Gap between filled and empty levels and maximum shift of a host atom of point defects in crystals that contain oxygen

This table presents the gap between filled and empty levels and maximum shift of a host atom of 9 point defects in crystals that contain oxygen. The values were computed with PBE using VASP 6.6.1.

| crystal | crystal structure | defect | gap between filled and empty levels (eV) | max. shift of a host atom (Å) |
|---|---|---|---|---|
| PdO | P4_2/mmc | Pd interstitial, cell of 33 atoms | 0.000 | 1.179 |
| AlGa2InO6 | Cm | Li interstitial, cell of 31 atoms | 0.000 | 0.390 |
| LiPdClO6 | P312 | Pd interstitial, cell of 28 atoms | 0.234 | 0.520 |
| Si3GeO8 | C2 | Li interstitial, cell of 25 atoms | 0.265 | 0.307 |
| BaSrHf2O6 | P4/mmm | O vacancy (site 2 of 2), cell of 29 atoms | 0.687 | 0.177 |
| NaCuO | I4/mmm | O vacancy, cell of 35 atoms | 1.429 | 0.157 |
| AlInO3 | R3c | In-on-Al antisite, cell of 40 atoms | 2.276 | 0.198 |
| MgAl2O4 | spinel | O vacancy, cell of 27 atoms | 2.581 | 0.184 |
| ZrHfSi2O8 | I-4m2 | Hf-on-Si antisite (site 1 of 2), cell of 36 atoms | 4.660 | 0.255 |

As a rule, those crystals whose maximum shift of a host atom is larger have a gap between filled and empty levels that is smaller. Not every crystal fits. The Hf-on-Si antisite in ZrHfSi2O8 has a larger maximum shift of a host atom than the O vacancy in BaSrHf2O6 (0.255 Å against 0.177 Å), but a larger gap between filled and empty levels (4.660 eV against 0.687 eV). The extremes of the maximum shift of a host atom in this set are the Pd interstitial in PdO, at 1.179 Å, and the O vacancy in NaCuO, at 0.157 Å, the former being the largest and the latter the smallest.